The table gives mean nearest-neighbour distance and density of 10 crystals that contain tungsten. These are calculated values, obtained with HSE12 in the unnamed plane-wave code. Mean atomic mass comes from the chemical formula, not from the calculations.

```
crystal  structure  mean atomic mass (u)  mean nearest-neighbour distance (Å)  density (g/cm³)
Ru8W        I4/mmm                   110                                 2.63           13.590
Cu8W        I4/mmm                    77                                 2.51           10.174
Ni8W        I4/mmm                    73                                 2.46           11.121
VW2N3          R32                    77                                 2.12           13.507
Hf3WO8        Immm                    71                                 2.02            9.570
Ti3WO8        Immm                    38                                 1.94            5.988
Ir3WO8        Immm                    74                                 1.93           11.439
Ru3WO8        Immm                    51                                 1.89            8.042
W18O49        P2/m                    61                                 1.87            7.809
WSi3O8        Immm                    33                                 1.79            6.390
```

- The density ranges from 5.988 g/cm³ for Ti3WO8 to 13.590 g/cm³ for Ru8W.
- The trend is positive. Crystals whose mean atomic mass is higher usually show a higher density.
- Compare Cu8W and Ir3WO8. Mean atomic mass: 77 u and 74 u. Density: 10.174 g/cm³ and 11.439 g/cm³. So Cu8W has the higher mean atomic mass but the lower density.
- Density is mean atomic mass divided by volume per atom. Cu8W has the heavier atoms, but its volume per atom is 12.6 Å³, against 10.7 Å³ for Ir3WO8. That makes Cu8W the less dense one.
- Mean density: 8.206 g/cm³ for the 6 crystals that contain oxygen, 12.098 g/cm³ for the rest.